# Formation energy and mean nearest-neighbour distance for a set of crystals that contain copper

The table below lists the formation energy and mean nearest-neighbour distance of 20 crystals that contain copper, as calculated with r2SCAN in GPAW.

```
crystal,structure,formation energy (eV/atom),mean nearest-neighbour distance (Å)
Ba3SrCu4O8,Cm,-1.8083,2.07
ZnCu2GeTe4,I-4,-0.2450,2.58
CsCu4As3,P4/mmm,-0.1554,2.56
Cu3Se2,P4mm,-0.1365,2.45
MgCuO2,P2_1/m,-1.7289,1.99
Al4CuRu,C2/m,-0.4018,2.59
GaInCu2O4,P-3m1,-1.3568,1.91
MgCu2GeTe4,I-4,-0.3359,2.60
Cu3AgSe2,R-3m,-0.0499,2.55
InCu2Sn,Cmmm,0.2122,2.89
CuHgSeS,P3m1,-0.1890,2.40
Cu12W,Im-3,0.3006,2.51
Ti2Cu3Ag,P3m1,0.1445,2.66
AlCu,R-3m,-0.1233,2.59
ZnCuSn2O6,R3,-1.4785,2.03
Al2CuAgO4,P-6m2,-2.2012,1.92
Cu6BiPS8,F-43m,-0.2764,2.24
VCuBr2F,P2/m,-1.2977,2.34
CuIr,P4/mmm,0.2707,2.64
CdCu,P4/mmm,0.0411,2.73
```

The highest formation energy in the table is found for Cu12W (0.3006 eV/atom), the lowest for Al2CuAgO4 (-2.2012 eV/atom). Crystals with a higher formation energy mostly have a larger mean nearest-neighbour distance as well. Cu12W and MgCu2GeTe4 run against this tendency. Although Cu12W has the higher formation energy (0.3006 eV/atom, compared with -0.3359 eV/atom for MgCu2GeTe4), its mean nearest-neighbour distance of 2.51 Å is smaller than the 2.60 Å of MgCu2GeTe4. The mean formation energy is -1.7147 eV/atom among the 5 crystals that contain oxygen and -0.1495 eV/atom among those that do not.